Computed band gaps for crystals that contain cadmium

Using PBEsol in FLEUR, we calculated the band gaps of 15 crystals that contain cadmium, and the results are listed below. Structure relaxation was done separately, with PBE+D3(BJ), ahead of the calculations reported here. Unlike the other columns, the mean atomic mass comes straight from the formula rather than from the calculations.

```
crystal,band gap (eV),mean atomic mass (u)
CdI2 (P6_3mc),2.1,122.07
CdI2 (R-3m),1.9,122.07
CdPbSeS (P-6m2),0.0,107.66
CdIBr (P3m1),2.0,106.40
CdBr2 (R-3m),2.6,90.74
CdPbO2 (P4mm),1.4,87.90
Cd2Au2O5 (P-3m1),0.0,77.64
CdS (zinc blende),1.0,72.23
CdS (WC type),0.0,72.23
CdS (wurtzite),1.0,72.23
CdSnO2 (I4mm),0.6,65.78
CdSnO2 (P4mm),0.5,65.78
CdCl2 (R-3m),3.3,61.10
ZnCdNCl (P3m1),0.0,56.81
ZnCdCl4 (C2/m),3.5,53.27
```

There is no obvious link between mean atomic mass and band gap among these crystals.